Crystals that contain lithium: formation energy, volume per atom, density and minimum direct gap

This table covers 7 crystals that contain lithium. For each of them it gives the formation energy, volume per atom, density and minimum direct gap. The values come from PBE calculations run in GPAW 26.7.0. The results do not establish that all of these crystals can be made. Several may exist only on paper.

| crystal | structure | formation energy (eV/atom) | volume per atom (Å³) | density (g/cm³) | minimum direct gap (eV) |
|---|---|---|---|---|---|
| LiZnAlF6 | P312 | -2.9638 | 10.57 | 3.72 | 5.883 |
| LiI | rock salt | -1.3097 | 27.27 | 4.07 | 4.259 |
| NaLiH2S2 | Pccm | -0.7239 | 19.42 | 1.37 | 3.372 |
| LiGaSe2 | Ibam | -0.8390 | 26.31 | 3.70 | 2.470 |
| LiBiI4 | Imma | -0.8546 | 40.91 | 4.89 | 1.740 |
| NaLiS2 | P3m1 | -0.8761 | 19.77 | 1.97 | 1.034 |
| Na2LiSbI6 | P4/m | -0.9004 | 39.94 | 3.89 | 0.230 |

- The table shows a tendency. A higher density usually comes with a larger volume per atom.
- An exception appears with LiZnAlF6 and NaLiS2. With 3.72 g/cm³, LiZnAlF6 has the higher density, while NaLiS2 has 1.97 g/cm³. The volume per atom of LiZnAlF6, 10.57 Å³, is smaller than the 19.77 Å³ of NaLiS2.
- Relation used: density equals mean atomic mass over volume per atom. Units: u for mass, Å³ for volume. Conversion factor to g/cm³: 1.6605.
- The density ranges from 1.37 g/cm³ for NaLiH2S2 to 4.89 g/cm³ for LiBiI4.